## Crystals of space group R-3m that contain tellurium and their calculated band gap, density of states near the Fermi level and lattice parameter a

What follows is a table of 6 crystals of space group R-3m that contain tellurium together with their band gap, density of states near the Fermi level and lattice parameter a, each value calculated with optB88-vdW in CP2K 2026.2.

```
crystal	band gap (eV)	DOS within 0.2 eV of the Fermi level (states/eV per atom)	a (Å)
HgPbTe2	0.0	0.37	4.56
Y4Te3	0.0	0.66	4.18
Nb4Te3	0.0	1.05	3.51
In2Te3	0.0	0.32	4.37
Sc2TeSe	0.0	0.60	4.02
Y2TeSe	0.0	0.43	4.22
```

- Among all entries, HgPbTe2 shows the largest lattice parameter a and Nb4Te3 the smallest lattice parameter a, with values of 4.56 Å and 3.51 Å respectively.
- For most pairs of crystals in the table, the one whose density of states near the Fermi level is higher has the smaller lattice parameter a.
- Not every pair fits the tendency. The density of states near the Fermi level of HgPbTe2 (0.37 states/eV per atom) is higher than that of In2Te3 (0.32 states/eV per atom), but the lattice parameter a of HgPbTe2, 4.56 Å, is larger than the 4.37 Å found for In2Te3.